The values below are net spin moment per atom and density of states near the Fermi level of 11 crystals of space group P3m1, computed with PBEsol as implemented in SIESTA 5.4.2.

| crystal | net moment per atom (μB) | DOS within 0.2 eV of the Fermi level (states/eV per atom) |
|---|---|---|
| CoNiCu | 0.7 | 1.0 |
| ZrTiMo2N4 | 0.0 | 0.5 |
| NiPt2Rh | 0.5 | 1.7 |
| MnCoNi2 | 0.5 | 1.4 |
| Co3Pt2Si3Ge2 | 0.2 | 0.9 |
| CoCuPt | 0.6 | 0.9 |
| MnMoAsP | 0.5 | 0.6 |
| Co8NiMo | 1.3 | 1.0 |
| Mn3Cu3Sb2P | 1.4 | 0.5 |
| CrRu2WN4 | 0.2 | 0.7 |
| CoNiRu | 0.6 | 1.4 |

In this table, density of states near the Fermi level and net spin moment per atom show no clear relation. For the 3 crystals that contain copper, the mean net spin moment per atom comes to 0.9 μB. The remaining crystals average 0.5 μB. The largest net spin moment per atom in the table belongs to Mn3Cu3Sb2P (1.4 μB), the smallest to ZrTiMo2N4 (0.0 μB).